Antimony-doped crystals: calculated change in volume per atom, substitution energy and distance to the site's neighbours

Using MACE-MPA-0+D3(BJ) as implemented in MACE, we computed the change in volume per atom, substitution energy and distance to the site's neighbours of 10 antimony-doped crystals. The table below summarizes these values.

| crystal | crystal structure | defect | change in volume (%) | substitution energy (eV) | mean distance to neighbours (Å) |
|---|---|---|---|---|---|
| Ca3GeO | Pm-3m | Sb-doped, cell of 40 atoms | 0.31 | −0.9 | 3.43 |
| HfSnSe3S | P3m1 | Sb-doped, cell of 24 atoms | −1.54 | 2.2 | 2.96 |
| GaIn7TeSe7 | P3m1 | Sb-doped, cell of 64 atoms | 0.34 | 1.6 | 2.80 |
| W3MoSe8 | P-6m2 | Sb-doped, cell of 36 atoms | 0.23 | 1.7 | 2.74 |
| WMoSe4 | C2/m | Sb-doped, cell of 24 atoms | 2.18 | 3.6 | 2.70 |
| ZnHgTeS | Pmm2 | Sb-doped, cell of 32 atoms | −0.70 | 0.8 | 2.65 |
| Cu2ZnSnS4 | I-42m | Sb-doped, cell of 32 atoms | 0.79 | 1.2 | 2.54 |
| Si2N2O | Cmc2_1 | Sb-doped, cell of 30 atoms | 3.46 | 5.7 | 2.06 |
| SiGeO4 | I4_1md | Sb-doped, cell of 36 atoms | 3.42 | 2.0 | 1.98 |
| ScTaSi2O8 | I-4m2 | Sb-doped, cell of 36 atoms | 3.95 | 6.6 | 1.87 |

The change in volume per atom ranges from −1.54 % for Sb-doped HfSnSe3S up to 3.95 % for Sb-doped ScTaSi2O8. As a rule, though not without exceptions, a larger change in volume per atom goes along with a smaller distance to the site's neighbours in this set.

The trend does not hold for Sb-doped GaIn7TeSe7 and Sb-doped ZnHgTeS. Although the change in volume per atom of Sb-doped GaIn7TeSe7, 0.34 %, is larger than that of Sb-doped ZnHgTeS, −0.70 %, its distance to the site's neighbours is larger, at 2.80 Å against 2.65 Å. The mean change in volume per atom is 3.61 % among the 3 crystals that contain silicon and 0.23 % among the rest.

All defects considered are neutral, with energies given for atoms exchanged with the pure elements.